# Point defects in crystals that contain copper compared by change in volume per atom, maximum atomic spin moment, distance to the site's neighbours and density of states near the Fermi level

Calculations with PBEsol in VASP 6.6.1 supplied the change in volume per atom, maximum atomic spin moment, distance to the site's neighbours and density of states near the Fermi level for the 6 point defects in crystals that contain copper listed here.

```
crystal   crystal structure                      defect  change in volume (%)  max. spin moment of an atom (μB)  mean distance to neighbours (Å)  DOS within 0.4 eV of the Fermi level (states/eV per atom)
MnCuSb                I-4m2  Bi-doped, cell of 24 atoms                   1.1                               3.9                           2.6479                                                      0.407
Cu2AgPt                Pmm2                    12.5% Mn                   0.9                               3.6                           2.6764                                                      0.370
Al2CoCu              P4/mmm                    12.5% Mn                  −0.1                               3.1                           2.6641                                                      0.450
CoCu2                I4/mmm                      10% Fe                   0.0                               2.5                           2.5017                                                      0.857
Co3Ni4Cu               P3m1                      25% Pd                   6.2                               1.8                           2.5770                                                      1.125
Al2Cu          antifluorite  Mn-doped, cell of 24 atoms                   0.6                               1.7                           2.4545                                                      0.374
```

As a rule, though not without exceptions, the distance to the site's neighbours rises with the maximum atomic spin moment. One departure from the rule concerns Bi-doped MnCuSb and Cu2AgPt with 12.5% Mn. Although Bi-doped MnCuSb has the larger maximum atomic spin moment (3.9 μB, compared with 3.6 μB), its distance to the site's neighbours of 2.6479 Å is smaller than the 2.6764 Å of Cu2AgPt with 12.5% Mn. Among these crystals, Cu2AgPt with 12.5% Mn has the largest distance to the site's neighbours, at 2.6764 Å, and Mn-doped Al2Cu the smallest, at 2.4545 Å.